### Computed work function and surface energy of films with (110) faces

Using GPAW 26.7.0 at the PBE level, we obtain the work function and surface energy of 13 films with (110) faces, listed in the table.

```
crystal	crystal structure	film	work function (eV)	surface energy (J/m²)
CdO(110)	rock salt	5.1 Å	4.79	1.22
CdTe(110)	rock salt	6.4 Å	4.78	0.39
Fe2PdPt(110)	P4/mmm	5.8 Å	4.77	1.95
TiSnTe4(110)	Imma	11.4 Å	4.74	0.12
Al2NiCu(110)	P4/mmm	6.2 Å	4.64	1.27
TaNb3(110)	Fm-3m	4.7 Å	4.44	2.18
TiNiCu(110)	I4mm	4.4 Å	4.32	1.68
HfPd2(110)	I4/mmm	12.1 Å	4.18	1.44
HfPtSi(110)	half-Heusler	6.5 Å	4.13	2.06
In(110)	I4/mmm	7.3 Å	4.06	0.35
In4Ni(110)	Ccce	11.1 Å	3.90	0.58
NaIn(110)	CsCl type	8.0 Å	3.25	0.36
TiNb2CN2(110)	I4mm	4.4 Å	3.14	1.30
```

We find no clear connection between the surface energy and the work function here. CdO(110) has the largest work function in the table (4.79 eV), and TiNb2CN2(110) has the smallest work function (3.14 eV).